**Table of maximum zone-centre phonon frequency without LO shift, density and mean nearest-neighbour distance for crystals that contain oxygen**

We calculate the maximum zone-centre phonon frequency without LO shift, density and mean nearest-neighbour distance of 10 crystals that contain oxygen with WC, using GPAW 26.7.0, and collect the results in the table below. Unlike the other values, the mean atomic mass follows directly from the formula.

| crystal | max. phonon at Γ, no LO shift (cm⁻¹) | density (g/cm³) | mean atomic mass (u) | mean nearest-neighbour distance (Å) |
|---|---|---|---|---|
| CsNbO3 (P4mm) | 837.58 | 5.17 | 55 | 2.0978 |
| Sr2SiO4 (I4/mmm) | 611.31 | 5.30 | 38 | 2.0259 |
| CdO (wurtzite) | 434.83 | 6.64 | 64 | 2.1812 |
| TiGeO3 (cubic perovskite) | 581.43 | 4.93 | 34 | 2.0807 |
| TiSiO4 (Cmmm) | 848.39 | 4.22 | 23 | 1.8306 |
| LaO (rock salt) | 346.59 | 7.74 | 77 | 2.5513 |
| CeO (rock salt) | 375.70 | 8.66 | 78 | 2.4641 |
| MgTiO3 (cubic perovskite) | 641.05 | 3.61 | 24 | 2.0617 |
| CdO (rock salt) | 256.69 | 8.27 | 64 | 2.3446 |
| ZnO (rock salt) | 238.90 | 6.96 | 41 | 2.1333 |

The density ranges from 3.61 g/cm³ for MgTiO3 to 8.66 g/cm³ for CeO. Most crystals that have a higher mean atomic mass also show a higher density.

Compare CsNbO3 with Sr2SiO4: CsNbO3 has the higher mean atomic mass, 55 u against 38 u, while its density of 5.17 g/cm³ is lower than the 5.30 g/cm³ of Sr2SiO4. On average, the density comes to 4.25 g/cm³ for the 3 crystals that contain titanium and to 6.96 g/cm³ for the rest.